# Results for crystals of space group R3: bulk modulus, elastic constant C44 and maximum zone-centre phonon frequency without LO shift

This table contains bulk modulus, elastic constant C44 and maximum zone-centre phonon frequency without LO shift of 7 crystals of space group R3, computed at the PET-OMat-S level with UPET.

```
crystal    bulk modulus (GPa)  C44 (GPa)  max. phonon at Γ, no LO shift (cm⁻¹)
Pt4Bi7Sb                 73.4       25.6                                144.69
LaTi2SbO6               101.8       53.7                                559.97
CrCuSn2O6               147.1       64.1                                590.05
FeRuSb2O6                49.2       15.1                                620.60
LaFe2BiO6               120.0       58.5                                644.38
Ni3SO6                  157.5       66.5                                704.01
Si3Pb3N8                131.8       49.8                                901.71
```

At the top of the range in bulk modulus stands Ni3SO6 with 157.5 GPa. At the bottom stands FeRuSb2O6 with 49.2 GPa. In general, the bulk modulus is higher where the elastic constant C44 is higher. One exception is given by LaTi2SbO6 and Si3Pb3N8, with values of elastic constant C44 of 53.7 GPa and 49.8 GPa and values of bulk modulus of 101.8 GPa and 131.8 GPa. Here the crystal with the higher elastic constant C44, LaTi2SbO6, has the lower bulk modulus. Among the listed crystals, 3 contain antimony. Their mean bulk modulus is 74.8 GPa, compared with 139.1 GPa for the rest.